Crystals of space group Pnma that contain bromine: lattice parameter a and formation energy

The table below lists the lattice parameter a and formation energy of 6 crystals of space group Pnma that contain bromine, as calculated with PBE in VASP.

```
crystal   a (Å)  formation energy (eV/atom)
Zn2BrN    6.276                      -0.407
TlPbBr3   9.528                      -1.003
CsSrBr3   8.552                      -2.121
LaSeBr    7.831                      -1.999
LaTeBr    8.202                      -1.818
SmMnS2Br  8.910                      -1.673
```

The lattice parameter a ranges from 6.276 Å for Zn2BrN to 9.528 Å for TlPbBr3. No consistent connection between the formation energy and the lattice parameter a can be discerned in these data.